Gallium-doped crystals and their distance to the site's neighbours, substitution energy, density of states near the Fermi level and change in volume per atom

PBEsol calculations performed in VASP 6.6.1 provide the distance to the site's neighbours, substitution energy, density of states near the Fermi level and change in volume per atom of the 7 gallium-doped crystals collected here.

```json
[
  {"crystal": "CaSi2", "crystal structure": "R-3m", "defect": "Ga-doped, cell of 48 atoms", "mean distance to neighbours (Å)": 2.4689, "substitution energy (eV)": 0.206, "DOS within 0.4 eV of the Fermi level (states/eV per atom)": 0.21, "change in volume (%)": 0.563},
  {"crystal": "Li9Al4", "crystal structure": "C2/m", "defect": "Ga-doped, cell of 26 atoms", "mean distance to neighbours (Å)": 2.9041, "substitution energy (eV)": -0.449, "DOS within 0.4 eV of the Fermi level (states/eV per atom)": 0.26, "change in volume (%)": -0.966},
  {"crystal": "Al3Ag", "crystal structure": "Cmmm", "defect": "Ga-doped, cell of 32 atoms", "mean distance to neighbours (Å)": 2.8575, "substitution energy (eV)": 0.058, "DOS within 0.4 eV of the Fermi level (states/eV per atom)": 0.34, "change in volume (%)": 0.074},
  {"crystal": "Al2Cu", "crystal structure": "Immm", "defect": "Ga-doped, cell of 27 atoms", "mean distance to neighbours (Å)": 2.7391, "substitution energy (eV)": 0.041, "DOS within 0.4 eV of the Fermi level (states/eV per atom)": 0.34, "change in volume (%)": 0.030},
  {"crystal": "IrO2", "crystal structure": "rutile", "defect": "Ga-doped, cell of 24 atoms", "mean distance to neighbours (Å)": 1.9718, "substitution energy (eV)": -2.632, "DOS within 0.4 eV of the Fermi level (states/eV per atom)": 0.45, "change in volume (%)": -0.597},
  {"crystal": "HfBe2", "crystal structure": "P6/mmm", "defect": "Ga-doped, cell of 36 atoms", "mean distance to neighbours (Å)": 2.2434, "substitution energy (eV)": -0.916, "DOS within 0.4 eV of the Fermi level (states/eV per atom)": 0.55, "change in volume (%)": 1.151},
  {"crystal": "InSnO4", "crystal structure": "I-4m2", "defect": "Ga-doped, cell of 30 atoms", "mean distance to neighbours (Å)": 1.9772, "substitution energy (eV)": 1.877, "DOS within 0.4 eV of the Fermi level (states/eV per atom)": 1.09, "change in volume (%)": -1.695}
]
```

A larger distance to the site's neighbours is, for most entries, accompanied by a lower density of states near the Fermi level. Compared with Ga-doped CaSi2, Ga-doped Al3Ag combines a larger distance to the site's neighbours (2.8575 Å versus 2.4689 Å) with a higher density of states near the Fermi level (0.34 states/eV per atom versus 0.21 states/eV per atom), contrary to the tendency stated above. Among the entries, 3 crystals contain aluminium. Their mean density of states near the Fermi level is 0.31 states/eV per atom, against 0.58 states/eV per atom for the rest of the table. The density of states near the Fermi level ranges from 0.21 states/eV per atom for Ga-doped CaSi2 to 1.09 states/eV per atom for Ga-doped InSnO4. Only neutral defects are treated, and their energies assume that atoms are exchanged with the pure elements.